Calculations with PBE, performed in GPAW 26.7.0, yield the band gaps of the 19 crystals that contain caesium listed below. Structural relaxation preceded the calculations and was carried out with r2SCAN. The column of mean atomic masses does not derive from the calculations. It follows from the composition given by the formula.

```
crystal               structure  mean atomic mass (u)  band gap (eV)
CsS2                     I4/mmm                    66            0.0
CsOs2O6                   Fd-3m                    68            0.0
CsTaSe3                  P6_3mc                   110            0.2
CsSnI2Br                   Imma                   117            0.3
CsGeBr3        cubic perovskite                    89            0.6
CsCdBr3        cubic perovskite                    97            0.8
CsHgF3         cubic perovskite                    78            0.8
CsTlCl3                   Fm-3m                    89            1.0
Cs2CdPbBr3Cl3              Pmmm                    93            1.0
Cs2AgSbCl6                Fm-3m                    71            1.3
CsNaNb2O6                P4/mmm                    44            1.5
Cs3AgS                 P6_3/mmc                   108            1.7
Cs3AuS                 P6_3/mmc                   126            1.8
CsCu2Cl3                   Cmcm                    61            1.9
Cs3AuTe                P6_3/mmc                   145            2.0
Cs2TiCl6                  Fm-3m                    58            2.3
Cs4Au6S5                   P31m                   125            2.3
Cs3LuBr6                  Fm-3m                   105            4.1
CsSbF6                      R-3                    46            5.5
```

No systematic dependence of the mean atomic mass on the band gap can be discerned among the crystals listed.